**Crystals of space group C2/m that contain tellurium: formation energies**

Ran 11 crystals of space group C2/m that contain tellurium in GPAW with PBE. The table lists the resulting formation energies. Not computed: mean atomic mass. It is fixed by the formula.

| crystal | formation energy (eV/atom) | mean atomic mass (u) |
|---|---|---|
| PdTeSe | −0.3074 | 104.3 |
| Ga2In3Te3Se2 | −0.3135 | 102.5 |
| Sn2Te2SeS | −0.2089 | 100.6 |
| AlGaTe3 | −0.2853 | 95.9 |
| CaMnTe2 | −0.7863 | 87.6 |
| Pt2RuTe6 | −0.3121 | 139.6 |
| AgPTe3 | 0.0882 | 104.3 |
| Pb5Te4Se | −0.4284 | 162.5 |
| Ge2Te2SeS | −0.0406 | 85.2 |
| Pt2IrTe6 | −0.3765 | 149.8 |
| Pb2Te2SeS | −0.0376 | 130.1 |

AgPTe3 has the highest formation energy in the table, 0.0882 eV/atom. CaMnTe2 has the lowest, −0.7863 eV/atom. Formation energy and mean atomic mass do not follow each other here in any clear way. Mean formation energy for the 3 crystals that contain sulfur: −0.0957 eV/atom. For the rest: −0.3402 eV/atom.